For 11 tungsten vacancies, the table gives the defect formation energy and density of states near the Fermi level. These are calculated values, obtained with PBEsol in VASP 6.6.1.

```
crystal   crystal structure                                              defect  defect formation energy (eV)  DOS within 0.4 eV of the Fermi level (states/eV per atom)
HfNbW2O8               P2/m                         W vacancy, cell of 23 atoms                         0.781                                                       0.31
HfW2            cubic Laves                         W vacancy, cell of 23 atoms                         3.885                                                       0.68
TaW3                  Fm-3m  W vacancy (next to 4 Ta and 4 W), cell of 31 atoms                         3.787                                                       0.53
Co3W               P6_3/mmc                         W vacancy, cell of 23 atoms                         3.926                                                       1.06
TiTaWC3                Imm2                         W vacancy, cell of 29 atoms                         3.455                                                       0.28
WSiC2                  P3m1           W vacancy (site 2 of 2), cell of 31 atoms                         2.827                                                       0.30
HfWC                   P3m1                         W vacancy, cell of 26 atoms                         4.289                                                       0.50
TiWN2                 P-3m1                         W vacancy, cell of 35 atoms                         1.950                                                       0.37
W3Mo                   P2/m           W vacancy (site 2 of 2), cell of 31 atoms                         3.313                                                       0.53
Ti2WSi6                C222                         W vacancy, cell of 35 atoms                         3.641                                                       0.34
NbW4                 I4/mmm           W vacancy (next to 8 W), cell of 24 atoms                         4.385                                                       0.58
```

Of all the crystals in the table, the W vacancy in Co3W has the highest density of states near the Fermi level, 1.06 states/eV per atom, and the W vacancy in TiTaWC3 the lowest, 0.28 states/eV per atom. Crystals with a higher defect formation energy mostly have a higher density of states near the Fermi level as well. The W vacancy in TiTaWC3 and the W vacancy in TiWN2 go against this. Although the W vacancy in TiTaWC3 has the higher defect formation energy of the two (3.455 eV and 1.950 eV), its density of states near the Fermi level of 0.28 states/eV per atom is lower than the 0.37 states/eV per atom of the W vacancy in TiWN2. The same kind of exception appears with the W vacancy in HfWC and the W vacancy in HfW2. Here the W vacancy in HfWC is the one with the higher defect formation energy, 4.289 eV as opposed to 3.885 eV, yet the density of states near the Fermi level of the W vacancy in HfWC, 0.50 states/eV per atom, is lower than the 0.68 states/eV per atom found for the W vacancy in HfW2. Take the W vacancy in HfW2 and the W vacancy in Co3W: their defect formation energies (3.885 eV and 3.926 eV) are close, while their densities of states near the Fermi level (0.68 states/eV per atom and 1.06 states/eV per atom) are clearly apart. The energies below are for neutral defects, with atoms exchanged with the pure elements.